## Calculated volume per atom and band gap of crystals of space group Immm that contain oxygen

Table 1 gives calculated values of volume per atom and band gap for 14 crystals of space group Immm that contain oxygen. The calculations used PBEsol and were run in Quantum ESPRESSO 7.5.

```
crystal        volume per atom (Å³)  band gap (eV)
RuSi3O8                        8.53            0.0
Si3PbO8                        9.34            2.0
Mg2ZnO3                        9.47            2.8
Ti3SiO8                        9.70            1.6
Mg3Mn4O7                      10.02            0.0
Nb2VRuO8                      10.91            0.0
Zr2GeSnO8                     11.80            1.8
CaHf4Zn2SnO12                 12.20            3.5
SiPb3O8                       12.42            0.0
BaMg2O3                       13.18            3.1
Ag2PdO2                       13.32            0.0
Sr2CuO3                       14.19            0.0
Sr2PdO3                       14.77            0.2
BaSr4O5                       17.65            2.4
```

BaSr4O5 shows the largest volume per atom in the table, with 17.65 Å³. RuSi3O8 lies at the other end, with 8.53 Å³. Knowing the volume per atom of a crystal in this table says little about its band gap. The volume per atom is almost identical for BaMg2O3 (13.18 Å³) and Ag2PdO2 (13.32 Å³). The band gap, by contrast, is 3.1 eV for BaMg2O3 and 0.0 eV for Ag2PdO2.